Table of density and maximum zone-centre phonon frequency without LO shift: crystals of space group P-3m1

I ran PBE calculations in VASP 6.6.1 for 12 crystals of space group P-3m1 and collected their density and maximum zone-centre phonon frequency without LO shift in the table below.

| crystal | density (g/cm³) | max. phonon at Γ, no LO shift (cm⁻¹) |
|---|---|---|
| TaNbN2 | 11.67 | 530 |
| CuAu3Sn4 | 10.36 | 197 |
| NiAuSb2 | 9.92 | 186 |
| CuAg3Sn4 | 7.87 | 189 |
| Li2HfN2 | 7.32 | 635 |
| YbMg2Bi2 | 7.05 | 217 |
| Ag3Bi2SbS6 | 6.59 | 240 |
| Mg2PbN2 | 6.33 | 450 |
| Sn3SeS2 | 5.33 | 217 |
| AlSb2P3 | 4.96 | 264 |
| Cs2HfWCl6 | 4.80 | 262 |
| BaSrMg4Sb4 | 4.21 | 250 |

There is no clear tendency linking density and maximum zone-centre phonon frequency without LO shift among these entries. TaNbN2 has the highest density in the table, 11.67 g/cm³, and BaSrMg4Sb4 has the lowest density, 4.21 g/cm³.